For this part of the work we calculated the minimum optical phonon frequency, formation energy and volume per atom of 9 crystals that contain lanthanum, using MACE-MPA-0 as implemented in MACE, and the results are collected in the table below.

```
crystal    structure  min. optical phonon at Γ (cm⁻¹)  formation energy (eV/atom)  volume per atom (Å³)
LaYAl2O6       I-42m                             −139                     −3.4353                  10.8
La2ScGaO6        R-3                               23                     −3.2504                  12.8
LaLu2TiO6       P3m1                              −50                     −3.4069                  13.0
LaYSc2O6         R32                             −148                     −3.6225                  13.1
La2SiPbO6       I4/m                             −160                     −2.6954                  13.7
LaTiPt2      Heusler                              −33                     −0.6750                  20.4
La2AlGaS6     P4/mmm                             −107                     −1.2461                  20.8
LaScTa2S8         Cm                              −42                     −1.2243                  24.3
LaAl6          Pm-3m                             −140                      0.6010                  31.4
```

Of all the entries, La2ScGaO6 shows the highest minimum optical phonon frequency, namely 23 cm⁻¹, and La2SiPbO6 the lowest, namely −160 cm⁻¹. Within this set, the minimum optical phonon frequency does not follow the formation energy in any recognisable way. For the rest of the table the mean minimum optical phonon frequency is −68 cm⁻¹, whereas for the 3 crystals that contain aluminium it is −129 cm⁻¹. Although the formation energy of LaYAl2O6 (−3.4353 eV/atom) is very close to that of LaLu2TiO6 (−3.4069 eV/atom), the two differ clearly in minimum optical phonon frequency, with −139 cm⁻¹ against −50 cm⁻¹.

This table reports the computed phonon frequencies, with imaginary frequencies given as negative numbers. Any such value indicates that the structure is not stable in its present form.